### Films with (110) faces: work function and surface energy

Collected below are 10 films with (110) faces and their work function and surface energy, each value the result of a PW91 calculation in SIESTA 5.4.2.

| crystal | crystal structure | film | work function (eV) | surface energy (J/m²) |
|---|---|---|---|---|
| TiW4(110) | C2/m | 8.4 Å | 3.95 | 3.512 |
| Co2NiIr(110) | Pmmm | 4.2 Å | 4.82 | 2.351 |
| Ni2CuIr(110) | Pmmm | 4.2 Å | 4.95 | 2.283 |
| ZrNi(110) | Cmcm | 9.4 Å | 2.30 | 2.147 |
| Ti2CN(110) | P4/mmm | 6.4 Å | 3.37 | 1.519 |
| Al2Pt(110) | antifluorite | 12.6 Å | 4.32 | 1.376 |
| ScAg(110) | CsCl type | 12.2 Å | 3.13 | 1.249 |
| AgAu(110) | P4/mmm | 8.2 Å | 4.39 | 1.122 |
| Au(110) | bcc | 7.0 Å | 5.14 | 1.111 |
| SnSb(110) | P4/mmm | 8.7 Å | 3.86 | 0.413 |

In this table, work function and surface energy show no clear relation to each other.